# Ionisation energy and electron affinity for sheets that contain tin: calculated values

The table below gives the ionisation energy and electron affinity of 11 sheets that contain tin, as calculated with r2SCAN+rVV10 in VASP 6.6.1. The calculations were done on structures that had previously been relaxed with PBE+D3(BJ).

```
crystal           form  ionisation energy (eV)  electron affinity (eV)
HfSn2S6       2 layers                     7.1                     5.9
SnS2          2 layers                     7.0                     5.3
TiSn2S6       2 layers                     6.7                     5.9
SnSeS     single layer                     6.4                     5.2
Ti3SnS8       2 layers                     6.4                     6.4
PtSnS4        3 layers                     6.2                     5.0
GeSn3Se8  single layer                     6.2                     5.5
TiSnSe4   single layer                     5.8                     5.4
Pt2SnSe6      2 layers                     5.4                     4.8
MgSn2O3   single layer                     5.2                     2.5
SnPbO2        4 layers                     3.4                     2.5
```

For the 6 crystals that contain sulfur, the mean electron affinity is 5.6 eV. For the remaining ones, it is 4.1 eV. The electron affinity and the ionisation energy broadly rise together: the crystals with a larger electron affinity mostly have a higher ionisation energy. This does not hold for Ti3SnS8 and SnS2. The electron affinity of Ti3SnS8 is larger (6.4 eV against 5.3 eV), but its ionisation energy is lower, at 6.4 eV against 7.0 eV. The tendency is also broken by GeSn3Se8 and SnSeS. Although a larger electron affinity is found for GeSn3Se8 (5.5 eV, compared with 5.2 eV for SnSeS), its ionisation energy, 6.2 eV, is lower than the 6.4 eV of SnSeS.